# Lattice parameter a and density of crystals of space group I-4 that contain sulfur

We calculated the lattice parameter a and density of 14 crystals of space group I-4 that contain sulfur with SevenNet-0, using SevenNet. The results are shown in the table below. We should keep in mind that the mean atomic mass is not a calculated result. It is simply read off from the formula.

\begin{tabular}{lrrr}
\hline
crystal & a (Å) & mean atomic mass (u) & density (g/cm³) \\
\hline
MgAg2SiS4 & 5.792 & 50 & 3.7 \\
MgZnGaCuS4 & 5.486 & 44 & 3.6 \\
MgZnGaAgS4 & 5.688 & 49 & 3.7 \\
Ga4Ge2SeS & 5.770 & 67 & 4.7 \\
Al2CdS4 & 5.624 & 42 & 3.0 \\
ZnAg2SnS4 & 5.862 & 66 & 4.6 \\
Cu2HgSnS4 & 5.591 & 72 & 5.4 \\
Cu2ZnSnS4 & 5.457 & 55 & 4.5 \\
Li2ZnSnS4 & 5.664 & 41 & 3.1 \\
InPS4 & 5.880 & 46 & 2.9 \\
Li2GePbS4 & 5.841 & 53 & 3.6 \\
AlCu2BS4 & 5.158 & 37 & 3.7 \\
AlGaCdS4 & 5.642 & 48 & 3.4 \\
Ga2CdS4 & 5.640 & 54 & 3.8 \\
\hline
\end{tabular}

If we compare the mean atomic mass with the lattice parameter a, no clear pattern appears. Knowing one of them here does not tell us much about the other. The crystal with the largest lattice parameter a is InPS4 (5.880 Å), and the one with the smallest lattice parameter a is AlCu2BS4 (5.158 Å).

Calculations like these cannot show whether all of the crystals can be made, and some of them have so far existed only on paper.